In this section we compare 10 crystals that contain lead. With PBEsol in the unnamed code, we calculate their density and Debye temperature, which the table lists.

```
crystal             density (g/cm³)  elastic Debye temperature (K)
GePb2C (P3m1)                 8.455                            168
PbS (rock salt)               7.731                            232
SnPb6Se7 (R-3m)               8.084                            212
ScNbPb2O6 (Amm2)              7.854                            347
BaTaAlPbO6 (F-43m)            8.791                            487
CdPb3Te2Se2 (R3m)             8.170                            172
Si3Ge6SnPb2 (P31m)            5.699                            263
Si3GePb2C6 (P31m)             6.897                            580
Sn3PbSe3S (P4/mmm)            6.604                            240
SrHf2PbO6 (P4/mmm)            8.931                            450
```

The highest density we find is that of SrHf2PbO6, 8.931 g/cm³, and the lowest density is that of Si3Ge6SnPb2, 5.699 g/cm³. For this set of crystals, knowing the density tells us little about the Debye temperature.